### Results for point defects in crystals that contain antimony: maximum shift of a host atom and outward shift of the neighbours

The following table holds calculated maximum shift of a host atom and outward shift of the neighbours for 20 point defects in crystals that contain antimony. The calculations used PBEsol and were run in VASP 6.6.1.

| crystal | crystal structure | defect | max. shift of a host atom (Å) | mean outward shift of neighbours (Å) |
|---|---|---|---|---|
| Al4B2Sb3As3 | P3m1 | As vacancy (next to 1 Al and 3 B), cell of 35 atoms | 1.09 | 0.22 |
| Al2Ga3InSb6 | P3m1 | Sb vacancy (site 5 of 6), cell of 35 atoms | 0.98 | -0.61 |
| Li2TaSbO6 | R3 | Sb vacancy, cell of 39 atoms | 0.67 | 0.24 |
| Al5GaSb2P4 | Cm | P vacancy (site 2 of 4), cell of 23 atoms | 0.61 | -0.05 |
| Al5Ga3Sb4As4 | P3m1 | As vacancy (site 3 of 4), cell of 47 atoms | 0.58 | -0.24 |
| In3Sb2As | I-4m2 | In vacancy (next to 4 Sb), cell of 29 atoms | 0.54 | -0.52 |
| BiSbTe3 | – | Te-on-Sb antisite, sheet, cell of 20 atoms | 0.34 | 0.08 |
| ZnSnSb2 | I-42d | Sb-on-Zn antisite, cell of 32 atoms | 0.31 | 0.31 |
| ZrCoSb | half-Heusler | Sb-on-Co antisite, cell of 24 atoms | 0.27 | 0.24 |
| Al2SbP | R3m | P-on-Al antisite (next to 1 P and 3 Sb), cell of 28 atoms | 0.24 | 0.05 |
| InAlSb2 | P3m1 | Al-on-Sb antisite (site 6 of 6), cell of 36 atoms | 0.23 | -0.13 |
| Ga5SbAs2P2 | R3m | As-on-Ga antisite (next to 4 P), cell of 30 atoms | 0.17 | 0.11 |
| B3SbAs2 | P3m1 | Sb-on-As antisite (site 1 of 2), cell of 24 atoms | 0.15 | 0.11 |
| Al4SbAs2P | R3m | Al-on-Sb antisite, cell of 32 atoms | 0.14 | -0.06 |
| AlGaIn2Sb4 | R3m | In-on-Ga antisite, cell of 32 atoms | 0.13 | 0.11 |
| Al2In4Sb5P | P3m1 | P-on-In antisite (site 3 of 4), cell of 36 atoms | 0.13 | -0.10 |
| Sb2S3 | – | Sb-on-S antisite (2-fold site), sheet, cell of 30 atoms | 0.12 | -0.04 |
| Li3Sb | Cu3Au type | Li vacancy (site 1 of 2), cell of 31 atoms | 0.11 | -0.03 |
| ZnSb2O6 | P4_2/mnm | O vacancy (site 2 of 2), cell of 35 atoms | 0.10 | -0.01 |
| AlGa2Sb3 | Imm2 | Ga-on-Al antisite, cell of 30 atoms | 0.02 | -0.02 |

The maximum shift of a host atom ranges from 0.02 Å for the Ga-on-Al antisite in AlGa2Sb3 to 1.09 Å for the As vacancy in Al4B2Sb3As3. Between outward shift of the neighbours and maximum shift of a host atom, the values in the table reveal no clear connection.